Computed Poisson's ratio, volume per atom and density for crystals of three elements

The table lists the Poisson's ratio, volume per atom and density of 7 crystals of three elements, calculated with r2SCAN in the unnamed plane-wave code.

```
crystal   structure  Poisson's ratio  volume per atom (Å³)  density (g/cm³)
Ta3NbC4      P4/mmm             0.23                11.140            12.74
ZnWO3          C2/m             0.37                11.290             8.74
LiZn2Rh     Heusler             0.35                13.219             7.56
LaNbO4         P2/c             0.32                13.793             5.94
Al2AsP         R-3m             0.27                17.107             3.88
Cu2GeSe3         Cm             0.38                21.795             5.54
La3YN         Pm-3m             0.27                28.783             6.00
```

Of all entries, the Poisson's ratio was highest for Cu2GeSe3 (0.38) and lowest for Ta3NbC4 (0.23). We saw no clear link between the Poisson's ratio and the density of these crystals.